Computed band gap on the k-point mesh and maximum atomic spin moment for a set of crystals that contain vanadium

The table holds band gap on the k-point mesh and maximum atomic spin moment for 9 crystals that contain vanadium. The values come from r2SCAN calculations run in VASP 6.6.1. The crystal structures were relaxed beforehand with PBE+U. Gaps under 0.1 eV are given as zero. Unlike the other columns, the mean atomic mass needs no calculation beyond the formula.

\begin{tabular}{lrrr}
\hline
crystal & gap on the k-point mesh (eV) & mean atomic mass (u) & max. spin moment of an atom (μB) \\
\hline
Ba4VFeO8 (Cmmm) & 0.8 & 56.01 & 4.07 \\
BaSr2V2O8 (R-3m) & 3.8 & 41.73 & 0.00 \\
Cs2Li3VO4 (Ibam) & 1.1 & 40.16 & 1.74 \\
V7PbO12 (C2/m) & 0.0 & 37.79 & 1.89 \\
RbK2VO3 (P2\_13) & 1.8 & 37.51 & 0.00 \\
Rb2NaV3F12 (R-3m) & 0.0 & 31.93 & 1.89 \\
Li2VAgF6 (P2\_1/c) & 1.0 & 28.67 & 1.86 \\
Na2VO3 (Pnma) & 1.3 & 24.15 & 1.02 \\
Li2V3O7 (Fmmm) & 0.0 & 23.22 & 1.08 \\
\hline
\end{tabular}

Where the maximum atomic spin moment is larger, the band gap on the k-point mesh is mostly smaller. Ba4VFeO8 and Li2V3O7 do not fit. The maximum atomic spin moment is larger for Ba4VFeO8 (4.07 μB against 1.08 μB), while the band gap on the k-point mesh of Ba4VFeO8 is larger (0.8 eV against 0.0 eV). These results say nothing about whether all the crystals can be made, and some are purely hypothetical.